## Results for crystals that contain tin: formation energies

For 10 crystals that contain tin, we calculated the formation energies with RPA@r2SCAN, using VASP 6.6.1. The results are collected in the table. The structures used here come from an earlier relaxation with r2SCAN, not with the method of the present calculations. The mean atomic mass follows from the formula of each crystal, so it is not a calculated result.

```json
[
  {"crystal": "MgCuSn", "structure": "half-Heusler", "formation energy (eV/atom)": -0.21, "mean atomic mass (u)": 69},
  {"crystal": "NiSn", "structure": "NiAs type", "formation energy (eV/atom)": -0.26, "mean atomic mass (u)": 89},
  {"crystal": "BaSn5", "structure": "P6/mmm", "formation energy (eV/atom)": -0.31, "mean atomic mass (u)": 122},
  {"crystal": "TaSn", "structure": "zinc blende", "formation energy (eV/atom)": 1.61, "mean atomic mass (u)": 150},
  {"crystal": "InCuSn2O6", "structure": "R3", "formation energy (eV/atom)": -1.61, "mean atomic mass (u)": 51},
  {"crystal": "Cr6GeSn", "structure": "P-6m2", "formation energy (eV/atom)": 0.16, "mean atomic mass (u)": 63},
  {"crystal": "SnSe", "structure": "CsCl type", "formation energy (eV/atom)": -0.18, "mean atomic mass (u)": 99},
  {"crystal": "NbRhSn", "structure": "half-Heusler", "formation energy (eV/atom)": -0.56, "mean atomic mass (u)": 105},
  {"crystal": "BaSrSn", "structure": "half-Heusler", "formation energy (eV/atom)": -0.68, "mean atomic mass (u)": 115},
  {"crystal": "Zn2Sn", "structure": "antifluorite", "formation energy (eV/atom)": 0.10, "mean atomic mass (u)": 83}
]
```

In this table, the mean atomic mass and the formation energy show no clear relation. The formation energy ranges from −1.61 eV/atom for InCuSn2O6 to 1.61 eV/atom for TaSn.